We calculated the maximum zone-centre phonon frequency without LO shift, density and Young's modulus of 10 crystals of space group Cm with PET-OMat-S+D3(BJ), using UPET. The results are listed below.

```
crystal	max. phonon at Γ, no LO shift (cm⁻¹)	density (g/cm³)	Young's modulus (GPa)
TaNb2Bi3	215.0	12.2	108.60
ScSb3Te2Se4	229.1	6.0	51.91
In4Se3S	267.8	5.3	39.79
WMoTe4	277.2	9.0	82.82
Ga5InSe6	290.9	5.1	44.70
Sn5Se7S3	295.6	5.5	47.50
TiSn3SeS7	339.9	4.5	55.57
Mo4TeSe7	345.2	7.2	81.85
AlGa4As4P	369.2	4.7	102.04
SiGe5P6	471.9	4.1	87.50
```

There is a tendency for the density to be lower when the maximum zone-centre phonon frequency without LO shift is higher. Mo4TeSe7 and In4Se3S go against this tendency. Mo4TeSe7 has the higher maximum zone-centre phonon frequency without LO shift (345.2 cm⁻¹ against 267.8 cm⁻¹), yet its density is higher: 7.2 g/cm³ against 5.3 g/cm³. TaNb2Bi3 has the highest density in the table, 12.2 g/cm³, and SiGe5P6 has the lowest density, 4.1 g/cm³.